We calculated the c-axis lattice thermal conductivity at 300 K and formation energy of 10 crystals that contain sulfur using rev-vdW-DF2 as implemented in VASP, and the results are collected in the following table.

```
crystal    structure  c-axis lattice thermal conductivity at 300 K (W/(m K))  formation energy (eV/atom)
HfSnSe2S2      P-3m1                                                     0.9                      −0.930
HfSeS           P3m1                                                     1.2                      −1.538
ZrHfS4         P-3m1                                                     1.3                      −1.719
In2SeS           R3m                                                     1.6                      −0.536
Ga2SeS           R3m                                                     1.8                      −0.642
Al2SeS           R3m                                                     2.2                      −0.864
HfS2       CdI2 type                                                     3.3                      −1.730
WS2         P6_3/mmc                                                     3.5                      −0.969
ZrS2       CdI2 type                                                     3.8                      −1.711
BS              R-3m                                                     6.1                      −0.518
```

Within this table, the formation energy and the c-axis lattice thermal conductivity at 300 K show no clear relation to each other. The highest c-axis lattice thermal conductivity at 300 K in the table is found for BS, at 6.1 W/(m K), and the lowest for HfSnSe2S2, at 0.9 W/(m K).